For 12 crystals that contain ruthenium, the table gives the volume per atom and density as calculated with PET-OMAD-S in UPET. We obtain the mean atomic mass from the formula alone, not from the calculations.

```
crystal,structure,volume per atom (Å³),mean atomic mass (u),density (g/cm³)
RuS2,Pnnm,14.953,55.1,6.115
LaRuSi3,I4mm,17.568,64.8,6.129
AlGaNiRu,P4mm,12.580,64.1,8.464
LaRu3Ge2,P6/mmm,17.141,97.9,9.484
Ga3Ni2Ru,P-3m1,12.441,71.3,9.512
HfRuSi,Pnma,15.465,102.5,11.011
NiRu,P4/mmm,11.933,79.9,11.116
InRu2Pb3,Fmmm,22.798,156.4,11.394
TaAlRu2,Heusler,14.325,102.5,11.884
PdRu,P-6m2,13.930,103.7,12.367
PdRu3,Cu3Au type,13.598,102.4,12.506
PtRu,CsCl type,14.529,148.1,16.924
```

- The mean atomic mass and the density mostly go up together in this table.
- InRu2Pb3 and PdRu3 break the tendency. The mean atomic mass is higher for InRu2Pb3 (156.4 u, against 102.4 u), while the density is lower for InRu2Pb3 (11.394 g/cm³, against 12.506 g/cm³).
- Why is InRu2Pb3 less dense than PdRu3 although its atoms are heavier? Density equals mean atomic mass over volume per atom, and the volume per atom of InRu2Pb3 is 22.798 Å³, against 13.598 Å³ for PdRu3. That larger volume more than makes up for the heavier atoms.
- Of all entries, PtRu shows the highest density (16.924 g/cm³), while RuS2 shows the lowest density (6.115 g/cm³).